Given: the electron affinity and band gap of 7 films with (10-10) faces, as calculated with PBEsol in Quantum ESPRESSO.

| crystal | crystal structure | film | electron affinity (eV) | band gap (eV) |
|---|---|---|---|---|
| BeO(10-10) | wurtzite | 7.0 Å | 1.444 | 5.7 |
| GeC(10-10) | wurtzite | 14.0 Å, H-capped | 1.906 | 2.4 |
| Ge(10-10) | P6_3/mmc | 3.5 Å, H-capped | 3.408 | 1.4 |
| GeSn(10-10) | wurtzite | 3.7 Å, H-capped | 3.533 | 1.3 |
| ZnTe(10-10) | P6_422 | 9.9 Å | 3.943 | 0.9 |
| Si(10-10) | P6_3/mmc | 9.9 Å, H-capped | 3.828 | 0.7 |
| SiGe(10-10) | wurtzite | 13.5 Å, H-capped | 3.680 | 0.6 |

Of these, BeO(10-10) has the largest band gap (5.7 eV) and SiGe(10-10) the smallest band gap (0.6 eV). Crystals with a larger electron affinity mostly have a smaller band gap. ZnTe(10-10) and SiGe(10-10) go against it. Although the electron affinity of ZnTe(10-10) (3.943 eV) is larger than that of SiGe(10-10) (3.680 eV), its band gap (0.9 eV) is larger than the 0.6 eV of SiGe(10-10).